### Band gaps in crystals that contain nitrogen

Using Quantum ESPRESSO 7.5 and the r2SCAN method, we computed the band gaps for 10 crystals that contain nitrogen, and the table gathers them in one place. The crystal structures used here had been relaxed beforehand with a different method, PBE+D3(BJ). Only the mean atomic mass does not come from the calculations, since it is determined by the formula.

```
crystal            band gap (eV)  mean atomic mass (u)
Ti2BrN2Cl (Pmm2)             1.0                  39.9
AlB3N4 (Pmm2)                3.1                  14.4
ZrNCl (Pmmn)                 2.3                  46.9
ZrTiN2Cl2 (Pmm2)             1.4                  39.7
AgH2N (P4_2/ncm)             0.0                  31.0
ZrTi3N4Cl4 (Cmm2)            1.2                  36.1
AlB3N4 (C2/m)                2.6                  14.4
B2PN (Cmm2)                  0.8                  16.7
HfTiN2Cl2 (Pmm2)             1.3                  54.2
Hf2BrN2Cl (Pmm2)             2.2                  83.4
```

The band gap ranges from 0.0 eV for AgH2N up to 3.1 eV for AlB3N4 (Pmm2). There is no evident pattern connecting the band gap with the mean atomic mass among these crystals.